The 11 crystals of space group Pm that contain carbon in this table are compared by lattice parameter b and Young's modulus. The calculations used GFN1-xTB and were run in tblite 0.8.0.

```
crystal,b (Å),Young's modulus (GPa)
Si6SnC,3.844,111.52
Si5SnC6,3.182,307.80
Ge8Sn3C,4.042,55.43
HfTi5C3N3,3.028,304.38
HfSi5C6,3.227,235.89
Si7SnC8,3.173,310.13
TiSi8SnC10,3.167,278.78
TaSi5C6,3.133,254.09
Si8GeSnC10,3.179,309.88
Si5Ge3SnC3,3.680,121.25
Si10GeSn4C,3.968,79.38
```

Sorted by Young's modulus, the crystals fall roughly into the reverse order by lattice parameter b. A higher Young's modulus usually comes with a smaller lattice parameter b. Compare Si5SnC6 (Young's modulus 307.80 GPa, lattice parameter b 3.182 Å) with TaSi5C6 (Young's modulus 254.09 GPa, lattice parameter b 3.133 Å). The Young's modulus is higher for Si5SnC6, but the lattice parameter b is larger, contrary to the tendency. Ge8Sn3C has the largest lattice parameter b in the table (4.042 Å). The smallest lattice parameter b is found for HfTi5C3N3 (3.028 Å).